## Band gaps for crystals that contain sulfur

The following 10 crystals that contain sulfur are listed with their band gaps, as calculated in VASP with r2SCAN. The crystal structures were relaxed beforehand with PBEsol. The mean atomic mass is not a calculated result. It follows from the formula.

```
crystal      structure  mean atomic mass (u)  band gap (eV)
InAuS2            P3m1                 93.98            0.0
AuBiS2            P3m1                117.52            0.0
Ti2SeS          Pmc2_1                 51.69            0.0
CeWPb2S6        P4/mmm                 93.07            0.0
CdHgTeS            R3m                118.16            0.0
Mg3Hg2Se3S2        R3m                 77.51            0.6
Ti2SN2          Cmc2_1                 31.16            1.6
Mg3TeSeS          P3m1                 51.92            2.0
Y2MgS4          spinel                 47.19            2.3
BaSO4            F-43m                 38.90            5.0
```

In most cases, the higher the mean atomic mass, the smaller the band gap. Mg3Hg2Se3S2 and Ti2SeS depart from this. The mean atomic mass of Mg3Hg2Se3S2 is higher (77.51 u against 51.69 u), but its band gap is larger (0.6 eV against 0.0 eV).